### Films that contain oxygen compared by surface energy and mean nearest-neighbour distance

The surface energy and mean nearest-neighbour distance of 17 films that contain oxygen were calculated with SevenNet-l3i5 in SevenNet and are gathered in the table that follows.

```
crystal           crystal structure    film  surface energy (J/m²)  mean nearest-neighbour distance (Å)
HfSnO4(010)                    Cmmm  13.7 Å                    1.1                                 2.04
MgO(10-10)                 wurtzite  11.5 Å                    1.2                                 1.95
Al2O3(100)                     C2/m  17.4 Å                    0.6                                 1.80
SrSnO3(001)                    Pnma   5.8 Å                    1.0                                 2.09
SiO2(100)                  I4_1/amd   5.3 Å                    1.0                                 1.70
TaNO(001)                    P2_1/c   7.7 Å                    1.4                                 1.94
Na2GaCoO4(010)                 C2/m   4.4 Å                    0.8                                 1.98
HfSiO4(100)                  P4/nbm   7.5 Å                    0.8                                 1.75
SrO(001)                  rock salt  12.8 Å                    0.5                                 2.55
Al2CO(11-20)                    R3m   9.7 Å                    1.3                                 1.88
AlNO4(100)                      I-4   6.9 Å                   −0.6                                 1.41
TaAlO4(110)                  I4_1md   6.9 Å                    1.0                                 1.89
Mg4VO5(001)                    I4/m   8.5 Å                    0.8                                 2.11
ThSeO(100)                   P4/nmm   8.0 Å                    0.9                                 2.55
Ca3Cu2Cl2O4(101)             I4/mmm   7.6 Å                    0.7                                 2.22
GaBiTeO6(11-20)                P312  10.4 Å                    0.9                                 1.96
MgZnCd2S2O2(110)               Amm2   5.2 Å                    0.6                                 2.10
```

Across these crystals, knowing the surface energy says little about the mean nearest-neighbour distance.